For 14 crystals that contain hafnium, the table gives the density, bulk modulus and transverse speed of sound as calculated with PBE in Quantum ESPRESSO.

| crystal | structure | density (g/cm³) | bulk modulus (GPa) | transverse speed of sound (km/s) |
|---|---|---|---|---|
| HfNiPb | half-Heusler | 12.266 | 114.49 | 2.30 |
| HfNiGe | half-Heusler | 10.176 | 143.08 | 2.84 |
| ZrHfPb2O6 | P4/mmm | 8.903 | 159.74 | 3.03 |
| SrHf2PbO6 | P4/mmm | 8.643 | 161.53 | 3.25 |
| HfSiC2 | P-4m2 | 7.190 | 165.04 | 2.43 |
| Hf2TiSi3C6 | P31m | 6.065 | 166.72 | 3.37 |
| HfGeO4 | Cmmm | 7.700 | 206.01 | 3.76 |
| Hf3TiO8 | P-43m | 8.979 | 220.79 | 2.43 |
| ScHfN2 | P4/mmm | 9.051 | 237.79 | 4.42 |
| HfC | rock salt | 12.566 | 239.30 | 3.83 |
| Hf3NbC4 | Pm-3m | 11.498 | 255.60 | 4.14 |
| Hf2CN | P4/mmm | 13.091 | 255.81 | 3.86 |
| HfTiCN | P4/mmm | 9.452 | 257.08 | 4.46 |
| ZrHf3N4 | Pm-3m | 11.971 | 264.91 | 3.59 |

ZrHf3N4 has the highest bulk modulus in the table, 264.91 GPa, and HfNiPb has the lowest bulk modulus, 114.49 GPa. Crystals with a higher transverse speed of sound mostly have a higher bulk modulus as well. ScHfN2 and ZrHf3N4 break the tendency. The transverse speed of sound is higher for ScHfN2 (4.42 km/s, against 3.59 km/s), while the bulk modulus is lower for ScHfN2 (237.79 GPa, against 264.91 GPa).

Measured volumes are usually slightly smaller than those from PBE, so the calculated densities are slightly too low.